**Formation energy, lattice parameter a and degree of spin polarisation near the Fermi level in a set of crystals with the half-Heusler structure**

The table lists 16 crystals with the half-Heusler structure with their formation energy, lattice parameter a and degree of spin polarisation near the Fermi level, calculated with PBEsol in VASP 6.6.1.

```
crystal  formation energy (eV/atom)  a (Å)  degree of spin polarisation (%)
LiTbPb                       -0.297   6.62                             95.8
MnNiSb                       -0.177   5.82                             93.5
TmNiP                        -0.793   5.85                             91.7
TmNiAs                       -0.777   5.99                             90.9
MnPtAs                       -0.215   5.92                             89.5
ErZnPb                       -0.360   6.65                             89.4
HoPtSb                       -1.168   6.54                             89.4
TmNiSb                       -0.759   6.26                             89.0
TmNiBi                       -0.561   6.39                             88.2
NiCuPt                        0.434   5.55                             71.0
AlCoPt                       -0.206   5.75                             70.3
MnGaPt                       -0.200   5.90                             57.3
NiReGe                        0.479   5.59                             37.1
NiMoSi                       -0.009   5.54                             18.1
TiCuPt                       -0.097   5.75                             14.3
AlCoRu                        0.251   5.65                              1.4
```

Crystals with a higher formation energy mostly have a smaller lattice parameter a. The tendency does not hold for LiTbPb and TmNiP. Although LiTbPb has the higher formation energy, -0.297 eV/atom compared with -0.793 eV/atom, its lattice parameter a of 6.62 Å is larger than the 5.85 Å of TmNiP. ErZnPb and TmNiAs also do not follow the rule. Judged by formation energy, ErZnPb ranks above TmNiAs (-0.360 eV/atom against -0.777 eV/atom), whereas its lattice parameter a is larger than that of TmNiAs, at 6.65 Å compared with 5.99 Å. One element descends its group in the series TmNiP -0.793 eV/atom, TmNiAs -0.777 eV/atom, TmNiSb -0.759 eV/atom, TmNiBi -0.561 eV/atom, and the formation energy becomes larger at each step.